The table lists the band gap and mean nearest-neighbour distance of 9 single layers, as calculated with r2SCAN+rVV10 in VASP 6.6.1.

| crystal | band gap (eV) | mean nearest-neighbour distance (Å) |
|---|---|---|
| Mg3ICl5 | 5.819 | 2.54 |
| ScTeCl | 2.295 | 2.45 |
| PdN2O6 | 1.953 | 1.34 |
| BiTeI | 1.865 | 3.12 |
| FeCoPI | 0.000 | 2.23 |
| TaMoSe4 | 0.000 | 2.55 |
| YCl | 0.000 | 2.77 |
| PtSe | 0.000 | 2.44 |
| Re2Se3S | 0.000 | 2.44 |

In this set of crystals, the mean nearest-neighbour distance does not follow the band gap in any recognizable way.